**Quasiparticle mass enhancement and maximum lasting d-shell moment of crystals of two elements**

The quasiparticle mass enhancement and maximum lasting d-shell moment of 16 crystals of two elements follow. They were calculated with w2dynamics, using PBEsol+DMFT. The crystal structures were relaxed beforehand with a different method, r2SCAN. The DMFT results are for the paramagnetic state at 600 K.

| crystal | mass enhancement | max. lasting moment of a d shell (μB) |
|---|---|---|
| Co7W (Fm-3m) | 1.903 | 0.9 |
| WMo (CsCl type) | 1.056 | 0.0 |
| In2Rh (P4/mmm) | 1.062 | 0.1 |
| Al3Rh (P6_3/mmc) | 1.016 | 0.0 |
| Ni3Pt (Cu3Au type) | 2.016 | 0.3 |
| Ni3Ru (Cu3Au type) | 1.642 | 0.5 |
| AlNi4 (I4/m) | 1.696 | 0.2 |
| FeSi (CsCl type) | 1.303 | 0.1 |
| Nb2Cu3 (I4/mmm) | 1.145 | 0.2 |
| V2C (CdI2 type) | 1.206 | 0.1 |
| Pt3Ru (P4/mmm) | 1.109 | 0.3 |
| NiGe2 (fluorite) | 1.103 | 0.0 |
| AuPd3 (Cmmm) | 1.213 | 0.1 |
| NbMo (Cmmm) | 1.094 | 0.1 |
| TiGe2 (P6_222) | 1.117 | 0.1 |
| Al3Fe4 (I4/mmm) | 3.678 | 1.6 |

There is a positive tendency. Where the quasiparticle mass enhancement is larger, the maximum lasting d-shell moment is mostly larger too. An exception: FeSi has a larger quasiparticle mass enhancement than Pt3Ru (1.303 against 1.109). Its maximum lasting d-shell moment is smaller all the same (0.1 μB against 0.3 μB). Of all entries, Al3Fe4 has the largest quasiparticle mass enhancement: 3.678. At the other end is Al3Rh, with 1.016. Of the crystals listed, 3 contain aluminium. Mean quasiparticle mass enhancement: 2.130. Mean for the remainder: 1.305.